We look at 16 crystals of space group Cc in this table. The columns hold the formation energy, minimum direct gap and volume per atom. Every value was calculated with VASP 6.6.1 using r2SCAN.

```
crystal    formation energy (eV/atom)  minimum direct gap (eV)  volume per atom (Å³)
Na4PbO3                       -1.4455                     2.60                  17.1
Na4SnO3                       -1.5764                     2.29                  16.5
Ti2N2O                        -2.1281                     1.71                  10.5
In2S3                         -0.7379                     2.11                  26.3
Sb2TeSeS                      -0.1756                     1.21                  33.4
Na4GeO3                       -1.6222                     2.44                  15.1
GaAl3N4                       -1.4354                     3.86                  10.6
YMg2NbO6                      -3.1554                     3.92                  12.9
InCuSeS                       -0.6028                     0.26                  22.8
HfGeN2O                       -1.4772                     3.90                  17.0
Si2Ge3Sn                       0.0431                     0.79                  23.4
SiO2                          -3.0501                     6.34                  15.1
AlGaS3                        -1.0377                     2.78                  21.9
AlIn2P3                       -0.4864                     1.89                  23.8
SnO2                          -1.4194                     2.83                  22.3
SiGeSnTe6                     -0.0299                     0.68                  34.4
```

Now compare minimum direct gap and formation energy. Crystals with a larger minimum direct gap mostly have a lower formation energy. This is a tendency, not a strict rule. The trend does not hold for every pair. Compare AlGaS3 with Ti2N2O. The minimum direct gap of AlGaS3 is 2.78 eV, that of Ti2N2O is 1.71 eV. But the formation energy of AlGaS3 is higher, at -1.0377 eV/atom against -2.1281 eV/atom. Now follow one group of the periodic table: Na4GeO3 2.44 eV, Na4SnO3 2.29 eV, Na4PbO3 2.60 eV. Only one element changes, moving down the group. The minimum direct gap does not rise or fall all the way. For SiO2 the minimum direct gap is 6.34 eV. No crystal in the table goes above that. For InCuSeS it is 0.26 eV, and none goes below.